### Crystals that contain cobalt: calculated formation energy and maximum atomic spin moment

Calculations with PBEsol, carried out in Quantum ESPRESSO 7.5, provide the formation energy and maximum atomic spin moment of the 16 crystals that contain cobalt listed below. Unlike the other columns, the mean atomic mass derives from the chemical formula alone.

| crystal | formation energy (eV/atom) | mean atomic mass (u) | max. spin moment of an atom (μB) |
|---|---|---|---|
| Mg2Co (P6_222) | 0.0892 | 35.85 | 1.162 |
| MnFeCo2Ni4 (Pmm2) | −0.0308 | 57.93 | 2.779 |
| FeCo5 (Cm) | 0.0268 | 58.42 | 2.457 |
| Co3Ni4Cu (P3m1) | 0.0246 | 59.39 | 1.765 |
| LaCo2P2 (I4/mmm) | −1.0597 | 63.74 | 0.374 |
| YCoNi4 (Cmmm) | −0.2559 | 63.77 | 1.492 |
| Co4Ru (C2/m) | 0.1368 | 67.36 | 1.562 |
| Nb5Co11 (P4mm) | −0.0884 | 69.55 | 0.958 |
| Ba4CoCuHg2O8 (I4/mmm) | −1.6981 | 75.06 | 1.569 |
| FeCo6Pt (Fm-3m) | −0.0001 | 75.57 | 2.751 |
| FeCo2Pd3 (Pmm2) | 0.0161 | 82.16 | 3.034 |
| Co2RhRu2 (R3m) | 0.1677 | 84.58 | 1.510 |
| CoPd4PtSi2Ge (Pm) | −0.5382 | 89.83 | 0.976 |
| Co6PdIr3 (Pm) | 0.1014 | 103.67 | 1.903 |
| CoNiPdPt (P4mm) | −0.0276 | 104.78 | 1.998 |
| Co3Ir4Ru (P2) | 0.0704 | 130.84 | 1.414 |

The formation energy and the maximum atomic spin moment of these crystals do not appear to be related in any clear way. A mean maximum atomic spin moment of 2.755 μB is obtained for the 4 crystals that contain iron, against 1.390 μB for all others. The largest maximum atomic spin moment in the table belongs to FeCo2Pd3 (3.034 μB). The smallest belongs to LaCo2P2 (0.374 μB). It should be kept in mind that these calculations do not show whether every crystal listed can be made. Some are known only on paper.